## Volume per atom and band gap for a set of crystals that contain silicon

For 9 crystals that contain silicon, the volume per atom and band gap were calculated with BLYP, using Quantum ESPRESSO, and are given in the following table. The column of mean atomic masses does not derive from the calculations. It follows from the composition given by the formula.

```
crystal             mean atomic mass (u)  volume per atom (Å³)  band gap (eV)
TiPtSi2 (P4/mmm)                    74.8                15.206            0.0
TiIrSi2 (P4/mmm)                    74.1                14.606            0.0
FeRu2Si (Heusler)                   71.5                13.524            0.0
Ti2PtSi2 (P4/mbm)                   69.4                15.569            0.0
TiNiSi2 (P4/mmm)                    40.7                13.584            0.0
LaNbSiGeO8 (I-4m2)                  38.4                13.110            2.1
Si3C (P-4m2)                        24.1                15.523            0.0
SiO2 (P6_322)                       20.0                16.679            5.4
SiC3 (P-4m2)                        16.0                 8.331            1.8
```

The largest volume per atom in the table belongs to SiO2, with 16.679 Å³, and the smallest to SiC3, with 8.331 Å³. For the crystals in the table, the band gap does not follow the volume per atom in any evident way.

With BLYP, the calculated volumes tend to exceed the measured values slightly. The densities are correspondingly somewhat too low.